Calculated volume per atom and formation energy of crystals of space group Cmcm

We used VASP with PBEsol to calculate the volume per atom and formation energy of 18 crystals of space group Cmcm. The table shows the values. The column for mean atomic mass is derived from the formula alone.

| crystal | volume per atom (Å³) | mean atomic mass (u) | formation energy (eV/atom) |
|---|---|---|---|
| Ag2AuCl3 | 21.1 | 87 | -0.2783 |
| LaCoPb2 | 24.5 | 153 | -0.2318 |
| MgAgPO4 | 11.1 | 32 | -2.0649 |
| SrBi2 | 32.3 | 169 | -0.6406 |
| CaLi2Nb2O7 | 11.4 | 29 | -2.7889 |
| NiB | 7.8 | 35 | -0.3029 |
| ZrTiGe | 17.9 | 71 | -0.6841 |
| MgSnO3 | 10.9 | 38 | -2.0687 |
| NaICl2O2 | 21.3 | 42 | -0.8625 |
| Ni2AuSn | 14.2 | 108 | -0.1593 |
| LaGa2Co | 19.0 | 84 | -0.5070 |
| V3GeN | 11.6 | 48 | -0.8551 |
| Au2SiP2 | 19.1 | 97 | 0.1136 |
| HfPt | 18.2 | 187 | -1.1424 |
| BaSbClO2 | 20.3 | 65 | -2.2052 |
| MgSn2O5 | 13.1 | 43 | -1.9993 |
| ZrCdH3 | 11.1 | 41 | -0.1794 |
| Ti3Co2Si3 | 13.3 | 43 | -0.8430 |

The mean atomic mass and the volume per atom tend to rise together. Ni2AuSn and NaICl2O2 go against this tendency. The mean atomic mass of Ni2AuSn is higher (108 u against 42 u), yet its volume per atom is smaller (14.2 Å³ against 21.3 Å³). Crystals that contain magnesium (3 of them) have a mean volume per atom of 11.7 Å³, compared with 17.5 Å³ for the others. The volume per atom ranges from 7.8 Å³ for NiB to 32.3 Å³ for SrBi2.